### Calculated band gaps of crystals that contain magnesium

The following values of band gaps were calculated for 12 crystals that contain magnesium with PBEsol0, using VASP. The geometries used here had been relaxed with r2SCAN. The mean atomic mass in the table is taken from the chemical formula, not from the calculations.

\begin{tabular}{lrrr}
\hline
crystal & structure & band gap (eV) & mean atomic mass (u) \\
\hline
MgSiO3 & P2\_1/c & 7.400 & 20.1 \\
Mg5TeSe4 & I-4m2 & 3.315 & 56.5 \\
Mg4Se3S & P-43m & 4.294 & 45.8 \\
MgAg2GeSe4 & I-42m & 1.688 & 78.6 \\
MgO & P4\_2/mnm & 5.742 & 20.2 \\
NaMgF3 & Pnma & 10.019 & 20.9 \\
Mg2Cd4Se3S3 & P3m1 & 2.644 & 69.3 \\
MgZrO3 & P4mm & 4.393 & 32.7 \\
MgSe & rock salt & 3.278 & 51.6 \\
MgZn2Te3 & Cm & 2.716 & 89.6 \\
Mg4Te3Se & Pm-3m & 1.651 & 69.9 \\
MgTiO3 & P4mm & 5.449 & 24.0 \\
\hline
\end{tabular}

The band gap ranges from 1.651 eV for Mg4Te3Se to 10.019 eV for NaMgF3. Where the band gap is larger, the mean atomic mass is usually lower. The tendency does not hold for MgZn2Te3 and Mg4Te3Se. Although MgZn2Te3 has the larger band gap, 2.716 eV compared with 1.651 eV, its mean atomic mass of 89.6 u is higher than the 69.9 u of Mg4Te3Se. Crystals that contain selenium, 6 in number, average a band gap of 2.812 eV. The rest average 5.953 eV.